### The effective electron mass and maximum atomic spin moment of crystals of four elements

This table gives the effective electron mass and maximum atomic spin moment of 7 crystals of four elements. The figures were calculated, using PBE within Quantum ESPRESSO 7.5.

<table>
<tr><th>crystal</th><th>structure</th><th>electron mass (mₑ)</th><th>max. spin moment of an atom (μB)</th></tr>
<tr><td>Sr2MnHgO4</td><td>P4/mmm</td><td>0.43</td><td>2.3</td></tr>
<tr><td>Ba3Mn4PbO12</td><td>P-3m1</td><td>0.48</td><td>2.5</td></tr>
<tr><td>Sr2LaRuO6</td><td>R-3</td><td>0.83</td><td>1.6</td></tr>
<tr><td>Sr2LaFeO6</td><td>R-3</td><td>1.05</td><td>2.4</td></tr>
<tr><td>Ca2LaFeO6</td><td>R-3</td><td>1.10</td><td>2.3</td></tr>
<tr><td>Li2CuW2O8</td><td>P-1</td><td>1.20</td><td>0.6</td></tr>
<tr><td>Cs2MnNiI6</td><td>P-3m1</td><td>1.60</td><td>4.4</td></tr>
</table>

Of the crystals listed, Cs2MnNiI6 has the largest effective electron mass (1.60 mₑ) and Sr2MnHgO4 the smallest (0.43 mₑ). Sorting the crystals by maximum atomic spin moment does not bring any clear order to the effective electron mass.